Scope: 13 crystals of space group C222 that contain phosphorus. Quantities: lattice parameter c, Young's modulus and Debye temperature. Method: GFN1-xTB, run in tblite.

```
crystal        c (Å)  Young's modulus (GPa)  elastic Debye temperature (K)
B6SbAsP4      4.6864                  288.5                            759
Al6P5N        5.4215                   93.4                            487
Al6AsP5       5.5585                   92.7                            453
Al5InP6       5.6299                   87.2                            417
Al4GaInP6     5.6524                   89.2                            403
Al6SbAsP4     5.6085                   78.4                            373
AlGa2In2P5    5.7294                   85.5                            337
Al2Ga4As5P    5.6907                   78.5                            306
Al4Ga2SbAs4P  5.6815                   72.3                            299
In6P5N        5.8493                   67.7                            264
In6AsP5       5.9896                   63.1                            249
In3AsP2       6.0033                   56.7                            230
In3As2P       6.0415                   45.7                            198
```

The Debye temperature ranges from 198 K for In3As2P to 759 K for B6SbAsP4. The Young's modulus and the Debye temperature tend to rise together. Where the Young's modulus is higher, the Debye temperature is mostly higher. Al4GaInP6 departs from the tendency relative to Al5InP6: a higher Young's modulus (89.2 GPa against 87.2 GPa) with a lower Debye temperature (403 K against 417 K). Averaged over the 7 crystals that contain indium, the Debye temperature is 300 K. Over the remaining crystals it is 446 K.